Table of point defects in crystals that contain germanium with their change in volume per atom and distance to the site's neighbours

Here we compare 16 point defects in crystals that contain germanium by their change in volume per atom and distance to the site's neighbours. All values come from calculations with PBE in VASP.

| crystal | crystal structure | defect | change in volume (%) | mean distance to neighbours (Å) |
|---|---|---|---|---|
| Ge2Sn | P-3m1 | P-doped, cell of 24 atoms | 0.0 | 2.5283 |
| SiGe4 | R-3m | As-doped, cell of 30 atoms | 1.1 | 2.5348 |
| GeSn2Te2Se | P3m1 | In-doped, cell of 24 atoms | -1.0 | 3.2099 |
| Ge4Sn | C2/m | 12.5% P | -1.5 | 2.4706 |
| Si4Ge3Sn3 | Imm2 | 25% Ga | 1.6 | 2.6046 |
| GeSn2N4 | Pm | 12.5% Al | -2.0 | 1.9230 |
| CoGe | P2_13 | 6.25% Cu | 0.9 | 2.6754 |
| PdGe | Pnma | 25% Si | -2.3 | 2.6375 |
| Si3Ge4Sn | Cm | 6.25% C | -4.0 | 2.1100 |
| GeSn3O8 | Pmmm | Bi-doped, cell of 24 atoms | 3.5 | 2.1831 |
| SiGeN2O | Cm | 16.7% Bi | 2.8 | 2.1790 |
| W4Si7Ge | Pm | 7.14% In | 2.8 | 2.7437 |
| MgGeSeS | Pmm2 | Cu-doped, cell of 32 atoms | -1.4 | 2.7897 |
| Si5Ge | Cmc2_1 | 25% P | -1.2 | 2.3460 |
| Si3Ge3Sn2 | Cm | 16.7% As | 1.9 | 2.6296 |
| Ge2SiN4 | P2_1/m | C-doped, cell of 28 atoms | 1.3 | 1.8789 |

The change in volume per atom ranges from -4.0 % for Si3Ge4Sn with 6.25% C to 3.5 % for Bi-doped GeSn3O8. The change in volume per atom does not follow the distance to the site's neighbours in any clear way here.